Calculations with r2SCAN in the unnamed code give the Debye temperature, mean nearest-neighbour distance, bulk modulus and Young's modulus of the 12 crystals of space group P3m1 listed here.

```
crystal     elastic Debye temperature (K)  mean nearest-neighbour distance (Å)  bulk modulus (GPa)  Young's modulus (GPa)
InAlSb2                               241                               2.7283               49.16                  67.59
Mg3TeS2                               285                               2.5024               49.48                  48.23
BeCdHgSe3                             191                               2.4382               54.89                  46.77
GaIn5SbAs5                            241                               2.6193               55.24                  70.11
Al2SbAs                               338                               2.5217               63.31                  92.15
Y3Sc2InP6                             424                               2.7457               92.89                 135.64
HfTa2SiC4                             388                               2.0126              191.14                 193.09
GaAlN2                                757                               1.9057              204.51                 306.33
HfRuN                                 316                               2.1544              216.07                 166.17
Zr2NbCN2                              700                               2.2550              267.28                 425.53
TaWC                                  463                               2.1439              300.19                 435.98
TiV2MoN4                              902                               2.0856              334.34                 549.59
```

On the whole, the crystals whose bulk modulus is higher are those whose mean nearest-neighbour distance is smaller. The trend does not hold everywhere. Compared with Mg3TeS2, Y3Sc2InP6 has a higher bulk modulus (92.89 GPa against 49.48 GPa), but its mean nearest-neighbour distance is larger (2.7457 Å against 2.5024 Å). The mean nearest-neighbour distance ranges from 1.9057 Å for GaAlN2 to 2.7457 Å for Y3Sc2InP6.